**Calculated density and volume per atom of crystals with the rock-salt structure**

The table lists density and volume per atom for 11 crystals with the rock-salt structure, calculated with MACE-MPA-0 in MACE 0.3.16. Mean atomic mass: obtained from the formula, not computed.

| crystal | density (g/cm³) | volume per atom (Å³) | mean atomic mass (u) |
|---|---|---|---|
| HoN | 10.26 | 14.48 | 89.47 |
| HgO | 11.97 | 15.03 | 108.29 |
| GdN | 9.15 | 15.54 | 85.63 |
| SrO | 4.90 | 17.55 | 51.81 |
| TbSe | 8.17 | 24.17 | 118.95 |
| SrS | 3.57 | 27.83 | 59.84 |
| BiSe | 8.27 | 28.90 | 143.98 |
| ErBi | 10.02 | 31.17 | 188.12 |
| SrSe | 4.43 | 31.24 | 83.30 |
| NaI | 3.57 | 34.88 | 74.95 |
| SrTe | 4.72 | 37.87 | 107.61 |

Of all entries, SrTe has the largest volume per atom, 37.87 Å³, and HoN the smallest volume per atom, 14.48 Å³. A larger volume per atom mostly goes with a lower density in this set. Against the trend, ErBi, although its volume per atom (31.17 Å³) is larger than that of SrO (17.55 Å³), has a density of 10.02 g/cm³, which is higher than the 4.90 g/cm³ of SrO. Density is mean atomic mass over volume per atom. ErBi has the larger volume per atom, but its atoms are heavier on average (188.12 u against 51.81 u for SrO), so ErBi is denser. Likewise, SrTe has a larger volume per atom than SrS (37.87 Å³ and 27.83 Å³), but a higher density (4.72 g/cm³ and 3.57 g/cm³). The higher density of SrTe, despite its larger volume per atom, follows from its heavier atoms. The mean atomic mass is 107.61 u, compared with 59.84 u for SrS. Although ErBi and SrSe are close in volume per atom, at 31.17 Å³ and 31.24 Å³, they differ clearly in density, at 10.02 g/cm³ and 4.43 g/cm³.